# Calculated degree of spin polarisation near the Fermi level, maximum atomic spin moment, density and mean nearest-neighbour distance of crystals of space group Cmmm

We calculated degree of spin polarisation near the Fermi level, maximum atomic spin moment, density and mean nearest-neighbour distance for 15 crystals of space group Cmmm with PBEsol. VASP was used for all runs. The results are listed below.

| crystal | degree of spin polarisation (%) | max. spin moment of an atom (μB) | density (g/cm³) | mean nearest-neighbour distance (Å) |
|---|---|---|---|---|
| CoW7 | 20.31 | 1.3 | 18.41 | 2.684 |
| MnMo | 39.41 | 1.5 | 9.48 | 2.548 |
| CrCu5 | 4.85 | 3.1 | 8.64 | 2.527 |
| MnFe2Ni5 | 15.93 | 2.8 | 8.84 | 2.471 |
| Co3Cu | 71.34 | 1.6 | 9.40 | 2.462 |
| Fe5Ni | 13.79 | 2.3 | 8.64 | 2.410 |
| NiCuCl4 | 62.86 | 1.1 | 3.89 | 2.303 |
| VAsF | 58.01 | 2.1 | 5.31 | 2.156 |
| Ti3CrC2N2 | 42.13 | 1.9 | 5.52 | 2.087 |
| HfV3N4 | 19.99 | 0.5 | 8.69 | 2.072 |
| SrMn2O3 | 38.79 | 3.2 | 5.21 | 2.030 |
| MnCoF4 | 100.00 | 4.5 | 4.37 | 2.029 |
| BaFe3O4 | 80.64 | 3.0 | 5.24 | 2.000 |
| MgCuF4 | 100.00 | 0.7 | 4.09 | 1.978 |
| MnMoO4 | 38.51 | 2.4 | 5.97 | 1.905 |

For these crystals, the density and the maximum atomic spin moment appear unrelated. Compare Fe5Ni (density 8.64 g/cm³, maximum atomic spin moment 2.3 μB) with HfV3N4 (density 8.69 g/cm³, maximum atomic spin moment 0.5 μB). The densities are close, the maximum atomic spin moments clearly differ. Of the crystals listed, 5 contain manganese. Their mean maximum atomic spin moment is 2.9 μB, against 1.8 μB for the others.